Calculated volume per atom, density, band gap and formation energy of crystals that contain sulfur

For this exercise we computed the volume per atom, density, band gap and formation energy of 9 crystals that contain sulfur with PBE+D3(BJ), using Quantum ESPRESSO 7.5, and collected the results in the following table.

| crystal | volume per atom (Å³) | density (g/cm³) | band gap (eV) | formation energy (eV/atom) |
|---|---|---|---|---|
| GaIn2Se2S2 (P3m1) | 25.5 | 4.854 | 0.0 | −0.5189 |
| Bi4S4I3Cl (Pm) | 28.8 | 6.633 | 1.5 | −0.6779 |
| Li4Ga4Se7S (P3m1) | 22.8 | 4.058 | 0.0 | −0.6296 |
| GaIn3Se3S (P3m1) | 27.3 | 5.198 | 0.5 | −0.5118 |
| Ga3InS4 (P3m1) | 22.7 | 4.132 | 1.3 | −0.6747 |
| SiS2 (I-42d) | 21.2 | 2.402 | 2.9 | −0.7490 |
| SiS2 (P6_3/mmc) | 17.5 | 2.918 | 0.0 | −0.2685 |
| CdS (rock salt) | 20.0 | 5.997 | 0.2 | −0.6342 |
| BiSbS2I2 (Pmc2_1) | 29.2 | 6.138 | 1.6 | −0.5964 |

- The density ranges from 2.402 g/cm³ for SiS2 (I-42d) up to 6.633 g/cm³ for Bi4S4I3Cl.
- On the whole, the density rises along with the volume per atom: where the volume per atom is larger, the density is usually higher too.
- Contrary to this tendency, Li4Ga4Se7S has a larger volume per atom than CdS (22.8 Å³ against 20.0 Å³), while its density is lower (4.058 g/cm³ against 5.997 g/cm³).
- Dividing the mean atomic mass by the volume per atom gives the density. For masses in u and volumes in Å³, the conversion factor to g/cm³ is 1.6605.

Keep in mind that PBE+D3(BJ) usually gives band gaps smaller than those found in measurements.